Computed Young's modulus and effective electron mass for a set of crystals of space group P3m1

Listed below are 10 crystals of space group P3m1 together with their Young's modulus and effective electron mass, as calculated with r2SCAN+D3(BJ) in VASP.

| crystal | Young's modulus (GPa) | electron mass (mₑ) |
|---|---|---|
| HfTiS4 | 62.5 | 1.0 |
| ZrHfS4 | 58.9 | 0.7 |
| Al4TeSeS2 | 47.6 | 0.7 |
| HfPtS4 | 68.0 | 0.6 |
| AlSnPS | 53.0 | 0.5 |
| Be2AsI | 53.7 | 0.4 |
| AlGaIn2Te4 | 35.8 | 0.3 |
| Mg2AsCl | 35.0 | 0.3 |
| Ga4TeSeS2 | 50.0 | 0.2 |
| In4TeSeS2 | 39.0 | 0.1 |

In this set, no crystal exceeds HfPtS4 in Young's modulus (68.0 GPa), and none falls below Mg2AsCl (35.0 GPa). There is a general tendency for the Young's modulus to be higher where the effective electron mass is larger.

One exception is Al4TeSeS2: its effective electron mass of 0.7 mₑ is larger than that of Be2AsI (0.4 mₑ), but its Young's modulus, 47.6 GPa, is lower than the 53.7 GPa of Be2AsI. A useful split is between the 3 crystals that contain hafnium and the others. The mean Young's modulus is 63.1 GPa for the former and 44.9 GPa for the latter.